# Point defects in crystals that contain selenium and their substitution energy, change in volume per atom and distance to the site's neighbours

Listed here are 9 point defects in crystals that contain selenium together with their substitution energy, change in volume per atom and distance to the site's neighbours, each value having been calculated at the SevenNet-0 level in SevenNet.

| crystal | crystal structure | defect | substitution energy (eV) | change in volume (%) | mean distance to neighbours (Å) |
|---|---|---|---|---|---|
| ZnSe | wurtzite | Pb-doped, cell of 36 atoms | 1.22 | 3.014 | 2.8301 |
| SnPb4Se5 | R-3m | I-doped, cell of 40 atoms | −0.03 | 1.622 | 3.3180 |
| Cd2TeSe | P3m1 | Sb-doped, cell of 36 atoms | 1.05 | 1.211 | 2.7780 |
| ZnCdSe2 | P3m1 | Te-doped, cell of 36 atoms | 0.57 | 1.183 | 2.7363 |
| Pb2SeS | R-3m | Sb-doped, cell of 28 atoms | 1.39 | 1.086 | 3.1397 |
| MgCd2Se3 | Cmc2_1 | In-doped, cell of 24 atoms | 1.36 | 0.963 | 2.6761 |
| Cd4TeSe2S | P3m1 | In-doped, cell of 32 atoms | 0.15 | 0.485 | 2.6591 |
| ZnCdTeSe | R3m | In-doped, cell of 28 atoms | 0.13 | 0.246 | 2.7393 |
| Zn3SeS2 | R3 | Cu-doped, cell of 24 atoms | 1.20 | −0.739 | 2.3515 |

The distance to the site's neighbours and the substitution energy show no evident connection across these crystals. With distances to the site's neighbours of 2.6761 Å and 2.6591 Å, In-doped MgCd2Se3 and In-doped Cd4TeSe2S are almost alike in this respect, whereas their substitution energies, 1.36 eV and 0.15 eV, are clearly apart. Only neutral defects are treated, and the energies assume that atoms are exchanged with the pure elements.